Here are 18 crystals of space group P2/m together with their formation energy, mean nearest-neighbour distance and density. These values are calculated, not measured: the method is optB88-vdW, and the program is CP2K 2026.2. One column is different: the mean atomic mass is simply taken from the formula of each crystal.

| crystal | formation energy (eV/atom) | mean atomic mass (u) | mean nearest-neighbour distance (Å) | density (g/cm³) |
|---|---|---|---|---|
| ZrSnS4 | -1.102 | 56.36 | 2.58 | 4.03 |
| ZrHfTi2S8 | -1.688 | 51.83 | 2.50 | 4.11 |
| ZrHfS4 | -1.849 | 66.33 | 2.56 | 4.90 |
| SnSeS | -0.364 | 76.58 | 2.68 | 4.99 |
| TaSnS4 | -0.880 | 71.32 | 2.50 | 5.27 |
| Ge4Te2SeS | -0.203 | 82.09 | 2.88 | 5.43 |
| TaV2ReS8 | -0.993 | 60.46 | 2.39 | 5.44 |
| ZrWS4 | -1.215 | 67.22 | 2.47 | 5.54 |
| Sn4Te2SeS | -0.390 | 105.13 | 3.08 | 5.69 |
| Zr2HfTaSe8 | -1.280 | 97.80 | 2.66 | 6.52 |
| HfSnTe4 | -0.463 | 134.60 | 2.93 | 6.63 |
| HfPtS4 | -1.106 | 83.64 | 2.47 | 6.68 |
| Sn3Pb5Se8 | -0.573 | 126.49 | 3.09 | 6.93 |
| ZrWSe4 | -0.794 | 98.49 | 2.62 | 7.00 |
| PdMoTe4 | -0.071 | 118.80 | 2.75 | 7.25 |
| TaPtTe2Se2 | -0.355 | 131.53 | 2.67 | 8.06 |
| PtMoTe4 | -0.082 | 133.57 | 2.75 | 8.07 |
| TaPtSe4 | -0.496 | 115.32 | 2.59 | 8.10 |

There is a clear tendency here: where the mean atomic mass is higher, the mean nearest-neighbour distance is usually larger too. Compare TaPtSe4 and Ge4Te2SeS. TaPtSe4 has the higher mean atomic mass, 115.32 u against 82.09 u. But its mean nearest-neighbour distance, 2.59 Å, is smaller than the 2.88 Å of Ge4Te2SeS.